Films with (110) faces that contain copper: calculated work function and density of states near the Fermi level

All entries in the table below, the work function and density of states near the Fermi level of 14 films with (110) faces that contain copper, are results of calculations with PBE performed in CP2K 2026.2. All structures were first relaxed with PBEsol and then used as they were.

| crystal | crystal structure | film | work function (eV) | DOS within 0.2 eV of the Fermi level (states/eV per atom) |
|---|---|---|---|---|
| YCu(110) | CsCl type | 12.1 Å | 3.2 | 0.735 |
| CuIr(110) | P4/mmm | 3.8 Å | 5.3 | 2.599 |
| NiCu(110) | P4/mmm | 5.2 Å | 4.9 | 1.693 |
| Ti2CuAu(110) | P4mm | 4.5 Å | 4.3 | 1.178 |
| ScZrCu2(110) | P4/mmm | 4.5 Å | 3.5 | 1.350 |
| ScHfCu2(110) | P4/mmm | 6.8 Å | 3.8 | 1.156 |
| NiCuSe2S2(110) | P2/m | 11.6 Å | 5.0 | 0.585 |
| TaAlCuIr(110) | – | 8 Å, Ta at the surface | 4.4 | 0.617 |
| Al6In4Co5Cu5(110) | – | 10 Å, In at the surface | 4.3 | 0.529 |
| Al6Ni5Cu4Ru5(110) | – | 10 Å, Cu at the surface | 4.9 | 0.786 |
| CuAu(110) | P4/mmm | 4.0 Å | 5.2 | 0.343 |
| Al6Co5Cu5Sn4(110) | – | 10 Å, Sn at the surface | 4.2 | 0.554 |
| BaInCuH6(110) | F-43m | 8.1 Å | 3.7 | 0.190 |
| Al2CuIr(110) | – | 8 Å, Al at the surface | 4.9 | 0.419 |

The density of states near the Fermi level spans a range from 0.190 states/eV per atom for BaInCuH6(110) to 2.599 states/eV per atom for CuIr(110). No clear connection between the work function and the density of states near the Fermi level emerges from these data.